# Summary of density, mean nearest-neighbour distance and Fermi velocity for crystals of space group C2/m

Below are 6 crystals of space group C2/m. Their density, mean nearest-neighbour distance and Fermi velocity were calculated using PBE as implemented in VASP 6.6.1.

| crystal | density (g/cm³) | mean nearest-neighbour distance (Å) | mean Fermi velocity (×10⁵ m/s) |
|---|---|---|---|
| Ga2InAg | 7.32 | 2.96 | 12.1 |
| Al3Cu | 3.96 | 2.69 | 10.9 |
| AlCu2Pt | 10.73 | 2.59 | 8.3 |
| Al3Pt | 7.35 | 2.59 | 7.9 |
| V2H | 5.90 | 1.80 | 3.3 |
| Fe2NiPt | 11.89 | 2.55 | 3.1 |

- On the whole, the mean nearest-neighbour distance is larger where the Fermi velocity is higher.
- Compare V2H and Fe2NiPt: 3.3 ×10⁵ m/s against 3.1 ×10⁵ m/s for the Fermi velocity, but 1.80 Å against 2.55 Å for the mean nearest-neighbour distance, so the mean nearest-neighbour distance of V2H is smaller despite its higher Fermi velocity.
- Ga2InAg has the largest mean nearest-neighbour distance in the table (2.96 Å), and V2H the smallest mean nearest-neighbour distance (1.80 Å).